The following 16 crystals that contain gallium are shown with minimum direct gap and mean nearest-neighbour distance. The calculations used PBEsol+D3(BJ) and were run in GPAW 26.7.0.

```
crystal            minimum direct gap (eV)  mean nearest-neighbour distance (Å)
GaAlSb2 (P-4m2)                        0.7                                 2.63
AlGa2Sb3 (P3m1)                        0.5                                 2.62
Ga2SeS (P3m1)                          1.1                                 2.39
AlGa2As2P (Imm2)                       1.4                                 2.39
AlGa2InP4 (P-42m)                      1.4                                 2.38
Al2GaAsP2 (I-4m2)                      1.6                                 2.37
Ga6AsP5 (Pmm2)                         1.4                                 2.36
AlGa3AsP3 (Cm)                         1.5                                 2.36
GaP (wurtzite)                         1.3                                 2.35
Li2Ga2TeS3 (C2)                        2.5                                 2.35
GaS (R-3m)                             1.5                                 2.34
ZnGa2S4 (I-4)                          2.3                                 2.29
GaBP2 (R3m)                            1.1                                 2.06
Ga2O3 (R-3c)                           2.8                                 1.95
GaAlN2 (R3m)                           2.7                                 1.90
GaCuO2 (R-3m)                          1.6                                 1.88
```

The mean nearest-neighbour distance ranges from 1.88 Å for GaCuO2 to 2.63 Å for GaAlSb2. In general, the larger the minimum direct gap, the smaller the mean nearest-neighbour distance. One exception is Al2GaAsP2 against GaBP2. Al2GaAsP2 has the larger minimum direct gap (1.6 eV against 1.1 eV), but its mean nearest-neighbour distance is larger: 2.37 Å against 2.06 Å.